Results for crystals that contain gallium: formation energy, Young's modulus, longitudinal speed of sound and mean nearest-neighbour distance

The table below lists the formation energy, Young's modulus, longitudinal speed of sound and mean nearest-neighbour distance of 12 crystals that contain gallium, calculated with PET-OMAD-S in UPET.

```
crystal	structure	formation energy (eV/atom)	Young's modulus (GPa)	longitudinal speed of sound (km/s)	mean nearest-neighbour distance (Å)
GaAlSb2	F-43m	-0.12	69.7	4.2	2.650
YGa5N6	P-3m1	-0.38	279.6	7.0	2.156
Ga3Sb2As	I-4m2	-0.17	75.8	4.1	2.564
GaBP2	P3m1	-0.16	164.2	7.2	2.072
AlGaAsP	Pm	-0.42	101.1	5.7	2.382
Al2GaIn2N5	I-4m2	-0.67	198.3	6.9	1.986
Sc2GaBiN4	C2/m	-0.76	223.1	6.3	2.189
YGa2	P6/mmm	-0.71	130.1	4.8	2.645
Al2Ga3InSb6	P31m	-0.10	63.4	4.0	2.664
LiGaS2	P-3m1	-0.93	93.1	5.6	2.494
AlGa2In3Sb6	C222	-0.09	59.1	3.7	2.706
GaInN2	Pmc2_1	-0.29	186.2	6.1	2.001
```

In most cases, the crystals with the larger mean nearest-neighbour distance showed the lower longitudinal speed of sound. Comparing YGa5N6 with GaInN2 gave an exception. YGa5N6 had a larger mean nearest-neighbour distance, 2.156 Å against 2.001 Å, and still a longitudinal speed of sound that was higher, 7.0 km/s against 6.1 km/s. The trend also failed for GaBP2 and Al2GaIn2N5. Although GaBP2 had a larger mean nearest-neighbour distance than Al2GaIn2N5 (2.072 Å vs. 1.986 Å), the longitudinal speed of sound of GaBP2 (7.2 km/s) was higher than that of Al2GaIn2N5 (6.9 km/s). For the 4 crystals that contain antimony, the mean longitudinal speed of sound came to 4.0 km/s, compared with 6.2 km/s for the others. At the top of the range for longitudinal speed of sound was GaBP2 with 7.2 km/s. At the bottom was AlGa2In3Sb6 with 3.7 km/s.